Films that contain silver: mean nearest-neighbour distance, density of states near the Fermi level and work function

For each of 9 films that contain silver, the table gives the mean nearest-neighbour distance, density of states near the Fermi level and work function as calculated with r2SCAN in the unnamed code.

```
crystal             crystal structure                     film  mean nearest-neighbour distance (Å)  DOS within 0.2 eV of the Fermi level (states/eV per atom)  work function (eV)
Ag3Au2(111)                         –  12 Å, Au at the surface                               2.8666                                                        0.3                4.98
Sr3Zn3Ag4Au11(100)                  –  11 Å, Ag at the surface                               2.7843                                                        0.3                4.11
Al3Ag(010)                       P2/c                   11.5 Å                               2.7643                                                        0.3                4.26
Al21Ag5Hg2(11-20)                   –  10 Å, Hg at the surface                               2.7356                                                        0.4                4.27
Co2CuAgSi4(010)                     –  11 Å, Ag at the surface                               2.3028                                                        0.4                3.54
BaAg2Ge2(100)                  I4/mmm                    9.1 Å                               2.7299                                                        0.4                3.60
AlCoAg(110)                      I4mm                   12.2 Å                               2.4592                                                        0.5                4.67
Ag4TeSe5(110)                    I4/m                    6.2 Å                               2.6711                                                        0.6                5.34
Ag2Mo3(100)                      C2/m                   13.6 Å                               2.5216                                                        0.6                4.00
```

The mean nearest-neighbour distance of Ag3Au2(111) is the largest in the table, at 2.8666 Å, and that of Co2CuAgSi4(010) the smallest, at 2.3028 Å. On the whole, the mean nearest-neighbour distance falls as the density of states near the Fermi level rises. Ag4TeSe5(110) and Co2CuAgSi4(010) run against this: Ag4TeSe5(110) has the higher density of states near the Fermi level (0.6 states/eV per atom against 0.4 states/eV per atom), yet its mean nearest-neighbour distance is larger, 2.6711 Å against 2.3028 Å.